The density, bulk modulus and minimum optical phonon frequency of 15 crystals of four elements were computed with Stillinger-Weber in LAMMPS 22 Jul 2025. The table collects the results.

| crystal | structure | density (g/cm³) | bulk modulus (GPa) | min. optical phonon at Γ (cm⁻¹) |
|---|---|---|---|---|
| CdHg5Te3S3 | P3m1 | 7.59 | 51.1 | 21.4 |
| CdHg2Te2Se | Imm2 | 7.39 | 45.4 | 47.3 |
| Zn2Hg3Te4Se | R3m | 7.28 | 48.5 | 24.4 |
| Cd2Hg3Te2Se3 | R3m | 7.24 | 47.4 | 26.5 |
| ZnHg2SeS2 | I-4m2 | 7.01 | 66.9 | 51.1 |
| ZnCdHg2Te4 | Pmm2 | 6.99 | 44.8 | 41.1 |
| Cd3Hg3Te4S2 | Pm | 6.84 | 48.1 | 37.8 |
| CdHgSeS | Pmm2 | 6.67 | 58.2 | 90.0 |
| ZnHgSeS | Pmm2 | 6.54 | 69.5 | 96.5 |
| Cd2HgSe2S | I-4m2 | 6.34 | 55.3 | 68.5 |
| Cd4HgTe3Se2 | Imm2 | 6.32 | 46.4 | 39.0 |
| Cd6HgTe6Se | Cm | 6.18 | 44.0 | 43.2 |
| Cd6Te3SeS2 | P31m | 5.60 | 48.3 | 68.3 |
| Cd4TeSeS2 | Pm | 5.41 | 53.8 | 69.6 |
| ZnCdSeS | Pmm2 | 5.05 | 68.8 | 126.2 |

The highest minimum optical phonon frequency in the table is that of ZnCdSeS, 126.2 cm⁻¹. The lowest is that of CdHg5Te3S3, 21.4 cm⁻¹. There is a tendency for the density to decrease as the minimum optical phonon frequency increases. CdHg2Te2Se and Cd3Hg3Te4S2 go against this tendency. The minimum optical phonon frequency of CdHg2Te2Se is higher (47.3 cm⁻¹ against 37.8 cm⁻¹), yet its density is higher (7.39 g/cm³ against 6.84 g/cm³). The mean minimum optical phonon frequency is 41.9 cm⁻¹ over the 10 crystals that contain tellurium and 86.5 cm⁻¹ over the remaining ones.